## Band gap, electron affinity and ionisation energy of films with (11-20) faces

This entry recorded the band gap, electron affinity and ionisation energy of 11 films with (11-20) faces. All values were calculated at the r2SCAN+rVV10 level with VASP. The crystal structures had been relaxed beforehand with r2SCAN.

```
crystal         crystal structure                    film  band gap (eV)  electron affinity (eV)  ionisation energy (eV)
MgSe(11-20)                     –  8 Å, Se at the surface           3.47                   3.128                    6.60
Mg2TeSe(11-20)                  –  8 Å, Te at the surface           3.24                   3.113                    6.35
MgZn4S5(11-20)                R3m                   5.8 Å           3.20                   3.145                    6.35
KInS2(11-20)                 R-3m                   7.9 Å           2.92                   2.553                    5.47
MgSiN2(11-20)                R-3m                   5.7 Å           2.68                   2.196                    4.88
MgCdSe2(11-20)                R3m                  10.8 Å           2.31                   3.898                    6.20
GaBN2(11-20)                 P3m1                   5.7 Å           2.22                   3.165                    5.38
CdPbSeS(11-20)               P3m1                   8.1 Å           1.73                   3.879                    5.61
SiGeSn(11-20)                P3m1         6.2 Å, H-capped           1.58                   3.211                    4.79
Zr2HfS6(11-20)              P-3m1                   9.4 Å           0.51                   4.907                    5.42
SiGe2C(11-20)                P3m1                   7.1 Å           0.27                   4.572                    4.84
```

The table showed a tendency for crystals of larger band gap to have a higher ionisation energy. An exception was MgSiN2(11-20): its band gap of 2.68 eV was larger than the 1.73 eV of CdPbSeS(11-20), yet its ionisation energy, 4.88 eV, was lower than that of CdPbSeS(11-20), 5.61 eV. Another exception was found for KInS2(11-20) and MgCdSe2(11-20). Although KInS2(11-20) had the larger band gap, at 2.92 eV compared with 2.31 eV for MgCdSe2(11-20), its ionisation energy (5.47 eV) was lower than that of MgCdSe2(11-20) (6.20 eV).